Data set on crystals that contain carbon, with bulk modulus, c-axis Drude plasma energy and c-axis product of resistivity and mean free path

Listed are 6 crystals that contain carbon with their bulk modulus, c-axis Drude plasma energy and c-axis product of resistivity and mean free path, as calculated in GPAW with PBE.

| crystal | structure | bulk modulus (GPa) | c-axis Drude plasma energy (eV) | c-axis product of resistivity and mean free path (×10⁻¹⁶ Ω m²) |
|---|---|---|---|---|
| ZrTiC2 | P4/mmm | 231 | 3.33 | 25.6 |
| ZrHfC2 | P4/mmm | 232 | 3.26 | 28.5 |
| HfTiC2 | P4/mmm | 240 | 3.54 | 24.0 |
| ZrVC2 | P4/mmm | 243 | 5.34 | 7.8 |
| TaNbC2 | P4/mmm | 315 | 7.72 | 7.2 |
| TaC | rock salt | 327 | 8.15 | 7.1 |

Of the crystals listed, TaC had the highest bulk modulus, 327 GPa, and ZrTiC2 the lowest bulk modulus, 231 GPa. On the whole, a higher bulk modulus went with a higher c-axis Drude plasma energy in this table. The comparison of ZrHfC2 with ZrTiC2 ran the other way. With 232 GPa against 231 GPa, ZrHfC2 had the higher bulk modulus, yet its c-axis Drude plasma energy of 3.26 eV was lower than the 3.33 eV of ZrTiC2. Averaged over the 3 crystals that contain zirconium, the bulk modulus was 235 GPa. For the rest it was 294 GPa.